Results for point defects in crystals that contain cadmium: maximum shift of a host atom, density of states near the Fermi level, defect formation energy and outward shift of the neighbours

The table lists maximum shift of a host atom, density of states near the Fermi level, defect formation energy and outward shift of the neighbours for 9 point defects in crystals that contain cadmium, calculated with PBE in the unnamed code.

```
crystal	crystal structure	defect	max. shift of a host atom (Å)	DOS within 0.4 eV of the Fermi level (states/eV per atom)	defect formation energy (eV)	mean outward shift of neighbours (Å)
MgCd4O5	Immm	O vacancy (site 1 of 3), cell of 29 atoms	0.072	0.0	2.8	-0.054
Ti2CdPb	I4/mmm	Ti-on-Cd antisite, cell of 32 atoms	0.103	1.0	0.1	-0.062
Zn2Cd4PdPt	Pmm2	Pd-on-Zn antisite (next to 8 Cd, 2 Pt and 2 Zn), cell of 32 atoms	0.139	0.3	-0.8	-0.015
CdSnTeSe	R3m	Sn-on-Se antisite, cell of 28 atoms	0.158	0.2	1.3	0.048
CdPbTe2	R-3m	Pb-on-Te antisite, cell of 28 atoms	0.214	0.2	1.6	0.050
CdCu3O4	P3m1	O vacancy (site 3 of 4), cell of 31 atoms	0.391	0.8	0.9	0.377
CaZn4CdGe2	R-3m	Zn-on-Ge antisite, cell of 32 atoms	0.405	0.3	0.2	0.120
Cd3Ni3Au2	Pmmm	Au vacancy (next to 4 Cd and 8 Ni), cell of 31 atoms	0.413	0.7	1.3	-0.050
Cd2SnSe3	P-3m1	Se-on-Sn antisite, cell of 24 atoms	0.416	0.1	1.7	-0.033
```

Crystals with a higher density of states near the Fermi level tend to have a lower defect formation energy, though not in every case. The tendency does not hold for the O vacancy in CdCu3O4 and the Pd-on-Zn antisite in Zn2Cd4PdPt. Although the density of states near the Fermi level of the O vacancy in CdCu3O4 is higher (0.8 states/eV per atom compared with 0.3 states/eV per atom), its defect formation energy of 0.9 eV is higher than the −0.8 eV of the Pd-on-Zn antisite in Zn2Cd4PdPt. The density of states near the Fermi level ranges from 0.0 states/eV per atom for the O vacancy in MgCd4O5 to 1.0 states/eV per atom for the Ti-on-Cd antisite in Ti2CdPb.

Only neutral defects are considered, and their energies are defined for exchange of atoms with the pure elements.